**Table of mean nearest-neighbour distance and surface energy for films that contain lithium**

We calculated the mean nearest-neighbour distance and surface energy of 11 films that contain lithium with PET-OMat-S. The calculations were run in UPET 0.3.1, and the results are collected in the table below.

| crystal | crystal structure | film | mean nearest-neighbour distance (Å) | surface energy (J/m²) |
|---|---|---|---|---|
| LiPd(11-20) | WC type | 9.6 Å | 2.6036 | 1.078 |
| LiIr3(100) | Imm2 | 5.3 Å | 2.5390 | 2.582 |
| Li2GaRh(110) | F-43m | 4.2 Å | 2.5207 | 0.837 |
| LiMnAs(100) | P4/nmm | 5.7 Å | 2.4537 | 0.678 |
| LiTiS2(10-10) | P-3m1 | 14.7 Å | 2.4423 | 0.546 |
| LiYS2(11-20) | R-3m | 3.9 Å | 2.4083 | 0.652 |
| LiZnPS4(100) | I-4 | 8.6 Å | 2.1334 | 0.237 |
| Li2HfN2(10-11) | P-3m1 | 10.0 Å | 1.9855 | 2.226 |
| LiCu2F5(001) | Cmcm | 14.6 Å | 1.9056 | 0.293 |
| Li4WO4(101) | I4/m | 8.8 Å | 1.9016 | 0.423 |
| Na5LiC6(010) | Imm2 | 6.1 Å | 1.8757 | 0.400 |

Broadly, the surface energy follows the mean nearest-neighbour distance: a larger mean nearest-neighbour distance mostly goes with a higher surface energy. Compare LiMnAs(100) with Li2HfN2(10-11): the mean nearest-neighbour distance of LiMnAs(100) is larger (2.4537 Å against 1.9855 Å), while its surface energy is lower (0.678 J/m² against 2.226 J/m²). This runs against the tendency. Another case that does not follow the tendency involves LiZnPS4(100) and Li4WO4(101). With 2.1334 Å, the mean nearest-neighbour distance of LiZnPS4(100) is larger than the 1.9016 Å of Li4WO4(101), while the surface energy of LiZnPS4(100) is lower, 0.237 J/m² against 0.423 J/m². LiIr3(100) and Li2GaRh(110) have nearly the same mean nearest-neighbour distance (2.5390 Å and 2.5207 Å), but clearly different surface energies: 2.582 J/m² and 0.837 J/m². The highest surface energy in the table belongs to LiIr3(100) (2.582 J/m²). The lowest surface energy belongs to LiZnPS4(100) (0.237 J/m²).